# Table of change in volume per atom and distance to the site's neighbours for beryllium-doped crystals

For 8 beryllium-doped crystals, the table gives change in volume per atom and distance to the site's neighbours as calculated with MACE-MPA-0 in MACE.

| crystal | crystal structure | defect | change in volume (%) | mean distance to neighbours (Å) |
|---|---|---|---|---|
| AlInBiAs | P3m1 | Be-doped, cell of 36 atoms | −1.54 | 2.509 |
| Al2GaAs3 | C2/m | Be-doped, cell of 30 atoms | −1.48 | 2.513 |
| Al3Ga3AsP5 | P1 | Be-doped, cell of 36 atoms | −1.33 | 2.235 |
| Si | Cmcm | Be-doped, cell of 36 atoms | −1.21 | 2.191 |
| GaAs | wurtzite | Be-doped, cell of 36 atoms | −1.07 | 2.317 |
| WSi2 | I4/mmm | Be-doped, cell of 27 atoms | −0.67 | 2.599 |
| FeNi3 | Cu3Au type | Be-doped, cell of 32 atoms | −0.60 | 2.482 |
| ScBS3 | I-4m2 | Be-doped, cell of 25 atoms | 1.31 | 2.200 |

The change in volume per atom ranges from −1.54 % for Be-doped AlInBiAs to 1.31 % for Be-doped ScBS3. In this table, change in volume per atom and distance to the site's neighbours show no clear relation.